**Comparing density, mean nearest-neighbour distance, band gap and formation energy across crystals of space group P3m1**

The table below gives the density, mean nearest-neighbour distance, band gap and formation energy for 12 crystals of space group P3m1. All numbers come from TPSS calculations run in VASP.

```json
[
  {"crystal": "MgHg2AsP", "density (g/cm³)": 7.99, "mean nearest-neighbour distance (Å)": 2.74, "band gap (eV)": 0.0, "formation energy (eV/atom)": -0.01},
  {"crystal": "Cs3SbAsCl9", "density (g/cm³)": 3.09, "mean nearest-neighbour distance (Å)": 2.80, "band gap (eV)": 2.7, "formation energy (eV/atom)": -1.41},
  {"crystal": "Cd3TeSeS", "density (g/cm³)": 5.23, "mean nearest-neighbour distance (Å)": 2.66, "band gap (eV)": 0.2, "formation energy (eV/atom)": -0.51},
  {"crystal": "WSiC2", "density (g/cm³)": 8.39, "mean nearest-neighbour distance (Å)": 1.93, "band gap (eV)": 0.0, "formation energy (eV/atom)": 0.26},
  {"crystal": "TaSiC2", "density (g/cm³)": 7.84, "mean nearest-neighbour distance (Å)": 1.96, "band gap (eV)": 0.0, "formation energy (eV/atom)": 0.04},
  {"crystal": "ZrNb2VN4", "density (g/cm³)": 7.48, "mean nearest-neighbour distance (Å)": 2.19, "band gap (eV)": 0.0, "formation energy (eV/atom)": -1.20},
  {"crystal": "Cs3SbAsI9", "density (g/cm³)": 4.27, "mean nearest-neighbour distance (Å)": 3.18, "band gap (eV)": 1.7, "formation energy (eV/atom)": -0.98},
  {"crystal": "TiMoGe", "density (g/cm³)": 7.30, "mean nearest-neighbour distance (Å)": 2.63, "band gap (eV)": 0.0, "formation energy (eV/atom)": -0.04},
  {"crystal": "TiTaNbN3", "density (g/cm³)": 9.61, "mean nearest-neighbour distance (Å)": 2.16, "band gap (eV)": 0.0, "formation energy (eV/atom)": -1.23},
  {"crystal": "AlGa2SbAs2", "density (g/cm³)": 4.80, "mean nearest-neighbour distance (Å)": 2.50, "band gap (eV)": 0.0, "formation energy (eV/atom)": -0.27},
  {"crystal": "Hg2SeS", "density (g/cm³)": 7.35, "mean nearest-neighbour distance (Å)": 2.63, "band gap (eV)": 0.0, "formation energy (eV/atom)": -0.14},
  {"crystal": "Cs3SbAsBr9", "density (g/cm³)": 3.89, "mean nearest-neighbour distance (Å)": 2.96, "band gap (eV)": 2.2, "formation energy (eV/atom)": -1.24}
]
```

The table spans values of the mean nearest-neighbour distance from 1.93 Å to 3.18 Å. The top value is found for Cs3SbAsI9. The bottom value is found for WSiC2. When the band gap is larger, the mean nearest-neighbour distance is usually larger too. Comparing Cs3SbAsCl9 and Cs3SbAsI9 shows an exception. The band gap is larger for Cs3SbAsCl9 (2.7 eV) than for Cs3SbAsI9 (1.7 eV). The mean nearest-neighbour distance, however, is smaller for Cs3SbAsCl9 (2.80 Å) than for Cs3SbAsI9 (3.18 Å).